We computed the volume per atom, maximum atomic spin moment and band gap of 9 crystals that contain barium with LDA in the unnamed code. The values are listed below.

| crystal | structure | volume per atom (Å³) | max. spin moment of an atom (μB) | band gap (eV) |
|---|---|---|---|---|
| BaCaRu2O6 | Imm2 | 11.592 | 0.3 | 0.000 |
| BaRu2PbO6 | Imm2 | 12.015 | 0.6 | 0.000 |
| BaVS3 | P6_3/mmc | 20.108 | 0.4 | 0.000 |
| BaLaFe2O6 | Fm-3m | 11.001 | 2.4 | 0.000 |
| BaSr2Co3O6 | C2 | 14.172 | 2.1 | 0.000 |
| Ba2SrCo3O6 | C2 | 14.657 | 2.1 | 0.000 |
| BaSrRu2O6 | Imm2 | 11.892 | 0.6 | 0.000 |
| BaEuTi2O6 | I-42m | 11.731 | 6.5 | 0.000 |
| BaCoO2 | P3_121 | 15.150 | 2.1 | 0.000 |

At the two ends of the range in volume per atom are BaVS3, with 20.108 Å³, and BaLaFe2O6, with 11.001 Å³. No clear trend links the maximum atomic spin moment to the volume per atom in this table. BaCaRu2O6 and BaEuTi2O6 have nearly the same volume per atom (11.592 Å³ and 11.731 Å³), but their maximum atomic spin moment differs clearly: 0.3 μB for BaCaRu2O6 and 6.5 μB for BaEuTi2O6.